The table below lists the surface energy and mean nearest-neighbour distance of 8 films with (001) faces. All values were calculated with PBEsol in GPAW 26.7.0.

| crystal | crystal structure | film | surface energy (J/m²) | mean nearest-neighbour distance (Å) |
|---|---|---|---|---|
| RbF(001) | rock salt | 14.0 Å | 0.159 | 2.774 |
| SnTe(001) | rock salt | 12.6 Å | 0.224 | 2.959 |
| In(001) | I4/mmm | 11.3 Å | 0.518 | 3.283 |
| CdO(001) | rock salt | 9.4 Å | 0.701 | 2.337 |
| CaAg(001) | Cmcm | 9.1 Å | 0.766 | 2.933 |
| Si(001) | I4_1/amd | 6.6 Å | 1.125 | 2.418 |
| CoIrGe2(001) | P2_1 | 9.6 Å | 1.385 | 2.400 |
| Hf2NbN3(001) | Immm | 4.7 Å | 2.978 | 2.168 |

- A larger mean nearest-neighbour distance mostly goes with a lower surface energy in this table, but not in every case.
- The trend does not hold everywhere. Compared with RbF(001), In(001) has a larger mean nearest-neighbour distance (3.283 Å against 2.774 Å), but its surface energy is higher (0.518 J/m² against 0.159 J/m²).
- A second case of this kind is given by Si(001) and CdO(001). The mean nearest-neighbour distance is 2.418 Å for Si(001) and 2.337 Å for CdO(001), so it is larger for Si(001). The surface energy, however, is 1.125 J/m² for Si(001) and 0.701 J/m² for CdO(001), which means that it is higher for Si(001).
- The mean nearest-neighbour distance ranges from 2.168 Å for Hf2NbN3(001) to 3.283 Å for In(001).